Calculations with PBEsol, run in VASP, supplied the formation energy, minimum optical phonon frequency and maximum zone-centre phonon frequency without LO shift of the 14 crystals of space group Pmm2 collected in the table below. The mean atomic mass listed in the table is not a result of the calculations. It follows directly from the chemical formula.

| crystal | mean atomic mass (u) | formation energy (eV/atom) | min. optical phonon at Γ (cm⁻¹) | max. phonon at Γ, no LO shift (cm⁻¹) |
|---|---|---|---|---|
| ZrHf3O8 | 62.9 | −3.62 | 82.77 | 694.92 |
| Sr2ScNbO6 | 40.9 | −3.19 | −109.97 | 782.97 |
| Na2TaNbO6 | 41.6 | −2.65 | −71.91 | 879.16 |
| KYSO | 44.0 | −2.10 | 58.54 | 424.54 |
| NaYSO | 40.0 | −2.08 | 101.19 | 437.05 |
| RbYSO | 55.6 | −2.07 | 44.96 | 424.47 |
| CaMgAsCl | 43.7 | −1.27 | 64.51 | 332.71 |
| CoNiSiGe | 54.6 | −0.37 | 147.35 | 359.31 |
| AlInBiAs | 106.4 | −0.06 | 33.28 | 307.50 |
| Zr3Zn | 84.8 | −0.03 | 23.44 | 182.42 |
| Cu3Ag3Sn2 | 94.0 | 0.03 | 62.62 | 186.64 |
| TaGaCd2As4 | 96.9 | 0.03 | 28.24 | 257.42 |
| V3Zn | 54.6 | 0.11 | −143.43 | 279.27 |
| Cu3Ir | 95.7 | 0.11 | 78.23 | 259.92 |

Comparing the minimum optical phonon frequency with the formation energy reveals no obvious pattern among these crystals. The highest minimum optical phonon frequency in the table belongs to CoNiSiGe, at 147.35 cm⁻¹, while V3Zn sits at the other end with −143.43 cm⁻¹.

Any negative value among the phonon frequencies in the table should be read as an imaginary frequency. Such a frequency signals that the structure cannot remain stable in the form shown.